Films with (010) faces: density of states near the Fermi level and net spin moment per atom

These are my PBE results from Quantum ESPRESSO for 18 films with (010) faces, listing the density of states near the Fermi level and net spin moment per atom of each.

```
crystal          crystal structure                     film  DOS within 0.2 eV of the Fermi level (states/eV per atom)  net moment per atom (μB)
NbMnB2(010)                   Amm2                    6.4 Å                                                      0.638                     0.384
FeCo(010)                     Cmmm                   16.2 Å                                                      0.868                     2.252
Zr2Ti2VN5(010)                Immm                    8.8 Å                                                      0.536                     0.154
ScMnAu4(010)                  C2/m                    7.2 Å                                                      0.552                     0.707
VBiN2F2(010)                  Cmmm                   11.3 Å                                                      0.544                     0.134
Mn2Fe3Co5(010)                   –  10 Å, Mn at the surface                                                      0.922                     2.362
Zr2VCoH6(010)                 Amm2                    3.6 Å                                                      0.482                     0.182
MgCu2O3(010)                  Pmmn                    9.5 Å                                                      0.449                     0.111
CoTe2(010)                       –   9 Å, Te at the surface                                                      0.725                     0.019
TaVO4(010)                    Cmmm                   10.1 Å                                                      0.544                     0.333
CrAs(010)                        –   7 Å, As at the surface                                                      0.703                     1.378
Fe2Co(010)                    Fmmm                   10.1 Å                                                      0.745                     2.373
MnRuP2(010)                 Pmc2_1                   18.3 Å                                                      0.602                     0.142
Fe3Co5W2(010)                    –   10 Å, W at the surface                                                      1.202                     1.352
HfTi2TaSi4(010)                  –  10 Å, Ta at the surface                                                      0.677                     0.048
Ti2CrN3(010)                  Immm                    8.4 Å                                                      0.359                     0.393
Ti2CuSi(010)                     –   7 Å, Cu at the surface                                                      1.106                     0.055
TiMoSi2(010)                     –   8 Å, Mo at the surface                                                      0.775                     0.002
```

In this set, the net spin moment per atom and the density of states near the Fermi level don't seem to be connected in any obvious way. The 4 crystals that contain iron have a mean net spin moment per atom of 2.085 μB, the others one of 0.289 μB. I get the largest net spin moment per atom for Fe2Co(010), 2.373 μB, and the smallest net spin moment per atom for TiMoSi2(010), 0.002 μB.